Using GPAW with PBE, we computed the densities of states near the Fermi level for a set of 17 crystals of space group C2/m, listed in the table that follows. We took structures that had already been relaxed with PBEsol. One column, the mean atomic mass, is simply worked out from the formula rather than calculated.

| crystal | mean atomic mass (u) | DOS within 0.2 eV of the Fermi level (states/eV per atom) |
|---|---|---|
| WMoSi4 | 65 | 0.085 |
| ZrTaCo4Si4 | 62 | 0.475 |
| CuSn3 | 105 | 0.449 |
| NiCu5 | 63 | 0.413 |
| BiSbTe4 | 140 | 0.568 |
| HfTa4C5 | 96 | 0.268 |
| AlFeSb2O6 | 42 | 0.296 |
| W2Mo3 | 131 | 0.548 |
| ZnCuS2 | 48 | 0.330 |
| Li4Mg | 10 | 0.502 |
| Ti2WSi6 | 50 | 0.387 |
| Al4Co3 | 41 | 0.893 |
| CdPd2Pt | 130 | 0.848 |
| VBiTe4 | 128 | 0.831 |
| Li3Al2Bi2 | 70 | 0.220 |
| CaHfMn4Si4 | 55 | 0.510 |
| Al6FeMo | 39 | 0.520 |

We see no clear connection between the density of states near the Fermi level and the mean atomic mass across these crystals. The density of states near the Fermi level spans from 0.085 states/eV per atom for WMoSi4 up to 0.893 states/eV per atom for Al4Co3.